Crystals of space group Pm-3n: density, lattice parameter a and Young's modulus

Calculated values of density, lattice parameter a and Young's modulus are given below for 8 crystals of space group Pm-3n. All calculations used PBEsol and were run in Quantum ESPRESSO.

\begin{tabular}{lrrr}
\hline
crystal & density (g/cm³) & a (Å) & Young's modulus (GPa) \\
\hline
Ta3Sb & 15.3 & 5.24 & 239.8 \\
PtMo3 & 13.2 & 4.95 & 260.4 \\
Hf3Ge & 13.0 & 5.37 & 131.2 \\
GaMo3 & 10.0 & 4.91 & 328.1 \\
Nb3Sb & 9.3 & 5.24 & 231.0 \\
V3Sb & 7.9 & 4.87 & 229.4 \\
Zr3Sn & 7.6 & 5.56 & 116.2 \\
V3Co & 7.3 & 4.59 & 307.1 \\
\hline
\end{tabular}

The data suggest that the Young's modulus is generally lower for crystals with a larger lattice parameter a. Ta3Sb and V3Sb are an exception: the lattice parameter a of Ta3Sb is larger (5.24 Å against 4.87 Å), but its Young's modulus of 239.8 GPa is higher than that of V3Sb (229.4 GPa). GaMo3 shows the highest Young's modulus in the table, at 328.1 GPa, whilst Zr3Sn shows the lowest, at 116.2 GPa.